# Mean nearest-neighbour distance and density for a set of crystals of space group Pnma

For 8 crystals of space group Pnma, the table gives the mean nearest-neighbour distance and density as calculated with SevenNet-0. The calculations were run in SevenNet. The mean atomic mass needs no calculation of this kind, since it follows from the formula of each crystal.

| crystal | mean nearest-neighbour distance (Å) | mean atomic mass (u) | density (g/cm³) |
|---|---|---|---|
| CsPbI3 | 3.38 | 144.2 | 4.842 |
| HfSi | 2.59 | 103.3 | 9.968 |
| BaZrS3 | 2.69 | 64.9 | 4.223 |
| ZrSi | 2.61 | 59.7 | 5.561 |
| ZrP2 | 2.59 | 51.1 | 5.030 |
| TiSi | 2.49 | 38.0 | 4.218 |
| NaCaAsO4 | 1.91 | 28.9 | 3.219 |
| Ti2O3 | 2.08 | 28.7 | 5.192 |

As a rule, a higher mean atomic mass goes with a larger mean nearest-neighbour distance in this table, with some exceptions. This does not hold for HfSi and ZrSi. Although HfSi has a higher mean atomic mass, 103.3 u against 59.7 u, its mean nearest-neighbour distance of 2.59 Å is smaller than the 2.61 Å of ZrSi. The smallest mean nearest-neighbour distance belongs to NaCaAsO4, at 1.91 Å. The largest belongs to CsPbI3, at 3.38 Å.